For 7 crystals of two elements, the density of states near the Fermi level and mean nearest-neighbour distance below were calculated with AM05 in SIESTA 5.4.2.

```
crystal   structure  DOS within 0.2 eV of the Fermi level (states/eV per atom)  mean nearest-neighbour distance (Å)
PbC            R-3m                                                        0.3                                1.918
Zn2C           Pnnm                                                        0.1                                2.004
VSi2           Fddd                                                        0.5                                2.457
TiSi2          Fddd                                                        0.4                                2.522
AlPt2        I4/mmm                                                        0.4                                2.590
AgRe           Cmmm                                                        0.8                                2.671
Ru3Mo    Cu3Au type                                                        0.9                                2.693
```

The largest mean nearest-neighbour distance belongs to Ru3Mo, the smallest to PbC. Crystals with a larger mean nearest-neighbour distance mostly have a higher density of states near the Fermi level. Compare AlPt2 and VSi2: the mean nearest-neighbour distance is 2.590 Å against 2.457 Å, the density of states near the Fermi level 0.4 states/eV per atom against 0.5 states/eV per atom, so AlPt2 combines a larger mean nearest-neighbour distance with a density of states near the Fermi level that is lower.